Effective electron mass, density and effective hole mass for a set of crystals that contain silver

The table below lists the effective electron mass, density and effective hole mass of 8 crystals that contain silver, calculated with PBE in VASP 6.6.1.

```
crystal             electron mass (mₑ)  density (g/cm³)  hole mass (mₑ)
NaAgPdH4 (P4/nmm)                  0.4             4.72            0.80
Sc2Ag2TeSe3 (Fmm2)                 1.2             4.70            0.82
NaSc2AgO4 (C2/m)                   0.5             4.70            1.77
Ag3TeS3Cl (R3m)                    0.3             4.69            1.01
NaAgBr2 (P3m1)                     0.3             4.61            1.15
Li4AgBr5 (R-3m)                    0.4             4.07            1.46
K4Ag2AsP (Amm2)                    0.4             3.31            1.72
Rb3AgAu2C6N6 (P-1)                 0.8             3.08            2.12
```

Looking down the columns, the crystals with the higher density usually have the smaller effective hole mass. NaSc2AgO4 and NaAgBr2 go against this. The density of NaSc2AgO4 is higher (4.70 g/cm³ against 4.61 g/cm³), but its effective hole mass is larger than that of NaAgBr2 (1.77 mₑ against 1.15 mₑ). On average, the density is 4.68 g/cm³ for the 3 crystals that contain sodium and 3.97 g/cm³ for the remaining ones. The density is almost the same for NaAgPdH4 and NaSc2AgO4, 4.72 g/cm³ and 4.70 g/cm³, while the effective hole mass differs clearly, 0.80 mₑ against 1.77 mₑ. The density ranges from 3.08 g/cm³ for Rb3AgAu2C6N6 to 4.72 g/cm³ for NaAgPdH4.